**Computed maximum zone-centre phonon frequency without LO shift, lattice parameter a and minimum optical phonon frequency for a set of crystals with the spinel structure that contain sulfur**

For 9 crystals with the spinel structure that contain sulfur, the maximum zone-centre phonon frequency without LO shift, lattice parameter a and minimum optical phonon frequency were computed with PET-OMat-S using UPET 0.3.1, and the results are collected in the following table.

| crystal | max. phonon at Γ, no LO shift (cm⁻¹) | a (Å) | min. optical phonon at Γ (cm⁻¹) |
|---|---|---|---|
| Ga2CdS4 | 371 | 10.5272 | 67.13 |
| Al2CdS4 | 408 | 10.3689 | 83.90 |
| CaAl2S4 | 384 | 10.6054 | 121.95 |
| ZnCr2S4 | 368 | 10.0363 | 114.73 |
| MgAl2S4 | 413 | 10.2406 | 130.81 |
| Cr2CdS4 | 371 | 10.3174 | 81.74 |
| La2MgS4 | 292 | 11.6582 | 27.80 |
| ZnAl2S4 | 420 | 10.0842 | 114.22 |
| Cr2NiS4 | 365 | 9.7107 | −79.68 |

When the crystals are compared in pairs, the one with the higher minimum optical phonon frequency usually also has the higher maximum zone-centre phonon frequency without LO shift. Compare CaAl2S4 and ZnAl2S4: the minimum optical phonon frequency is higher for CaAl2S4 (121.95 cm⁻¹ against 114.22 cm⁻¹), whereas the maximum zone-centre phonon frequency without LO shift of CaAl2S4 is lower (384 cm⁻¹ against 420 cm⁻¹). This does not follow the tendency. Averaged over the 4 crystals that contain aluminium, the minimum optical phonon frequency is 112.72 cm⁻¹. For the remaining crystals the mean is 42.34 cm⁻¹.

It should be noted that the negative values in the phonon table represent imaginary frequencies. These indicate that the structure, as given, is not stable.